**Computed maximum gap near the Fermi level and maximum atomic spin moment for point defects in crystals that contain antimony**

Using CP2K 2026.2 and PBE, we obtained the maximum gap near the Fermi level and maximum atomic spin moment of 10 point defects in crystals that contain antimony, listed in the table that follows.

| crystal | crystal structure | defect | max. gap near the Fermi level (eV) | max. spin moment of an atom (μB) |
|---|---|---|---|---|
| SnBiSbS4 | – | As-doped, sheet, cell of 28 atoms | 0.5 | 0.2 |
| Li3Zn2SbO6 | C2/m | Li-on-Zn antisite, cell of 36 atoms | 2.5 | 0.1 |
| ScAlSb2 | R3m | Al vacancy, cell of 27 atoms | 0.5 | 0.2 |
| Ta3SbO10 | Pm | 10% N | 1.0 | 1.0 |
| Cs3Sb2Cl9 | P321 | Sb vacancy, cell of 27 atoms | 1.9 | 0.5 |
| Al2SbAs | Cm | Sb vacancy (site 1 of 2), cell of 31 atoms | 0.6 | 0.5 |
| B3SbAs2 | Cm | S-doped, cell of 36 atoms | 0.2 | 0.9 |
| Cs3BiSbBr9 | P3m1 | Br vacancy (next to 1 Sb), cell of 27 atoms | 1.2 | 0.8 |
| BiSbTe2Se | – | Sb vacancy, sheet, cell of 34 atoms | 0.9 | 0.1 |
| ZnSb2O4 | P4_2/mbc | Mn-doped, cell of 28 atoms | 0.8 | 4.8 |

The maximum atomic spin moment and the maximum gap near the Fermi level do not appear to be related in any systematic way here. Of the crystals listed, 3 contain oxygen. Their maximum atomic spin moment averages 2.0 μB, against 0.5 μB for the remaining ones.